This table holds calculated values, not measured ones: the mean nearest-neighbour distance, band gap and effective electron mass of 10 crystals of space group R32, obtained with r2SCAN+rVV10 in the unnamed plane-wave code. Not all of these crystals are known to be makeable, and calculations of this kind cannot settle that. Some exist only on paper.

```
crystal    mean nearest-neighbour distance (Å)  band gap (eV)  electron mass (mₑ)
Ga6AsN5                                   1.89            0.4                 0.1
GeSnO3                                    1.99            0.5                 0.3
Al6AsN5                                   1.86            1.1                 0.2
BaGeO3                                    2.05            1.4                 0.4
PbGeO3                                    2.02            1.4                 0.4
B6AsN5                                    1.51            1.9                 0.7
AlB2N3                                    1.53            2.6                 0.7
HfAl2PbO6                                 1.97            2.8                 1.0
BaHfAl2O6                                 1.99            3.8                 0.6
MgHfAl2O6                                 1.90            4.5                 0.5
```

The band gap ranges from 0.4 eV for Ga6AsN5 to 4.5 eV for MgHfAl2O6. As a tendency, the band gap and the effective electron mass rise together in this table. MgHfAl2O6 and B6AsN5 go against this: with 4.5 eV against 1.9 eV, MgHfAl2O6 has the larger band gap, while its effective electron mass (0.5 mₑ) is smaller than that of B6AsN5 (0.7 mₑ). For B6AsN5 1.9 eV, Al6AsN5 1.1 eV, Ga6AsN5 0.4 eV, where one element is replaced by the next heavier member of its group, the band gap goes down every time. The 3 crystals that contain hafnium have a mean band gap of 3.7 eV, the others one of 1.3 eV.